**Results of a calculation of energy above the bulk and minimum direct gap for sheets that contain sulfur**

For this numerical experiment the energy above the bulk and minimum direct gap of 10 sheets that contain sulfur were calculated with vdW-DF-C09, using SIESTA, and the results are collected in the following table.

| crystal | form | energy above the bulk (J/m²) | minimum direct gap (eV) |
|---|---|---|---|
| ZrHf2Se3S3 | 2 layers | 0.445 | 0.68 |
| SnSeS | 2 layers | 0.410 | 0.70 |
| Sn3Se2S4 | 2 layers | 0.355 | 0.82 |
| ZrHf2S6 | 2 layers | 0.470 | 1.05 |
| InS | 4 layers | 0.390 | 1.08 |
| ZrSeS | 2 layers | 0.459 | 1.08 |
| GeS | 3 layers | 0.674 | 1.36 |
| WMoTe2S2 | single layer | 0.604 | 1.50 |
| YBi2SbS6 | single layer | 0.440 | 1.58 |
| GaS | single layer | 0.395 | 2.79 |

Sorting the crystals by minimum direct gap does not bring their energy above the bulk into any recognizable order. The 4 crystals that contain selenium have a mean minimum direct gap of 0.82 eV, while the remaining crystals average 1.56 eV. Of all the crystals listed, GaS shows the largest minimum direct gap (2.79 eV) and ZrHf2Se3S3 the smallest (0.68 eV).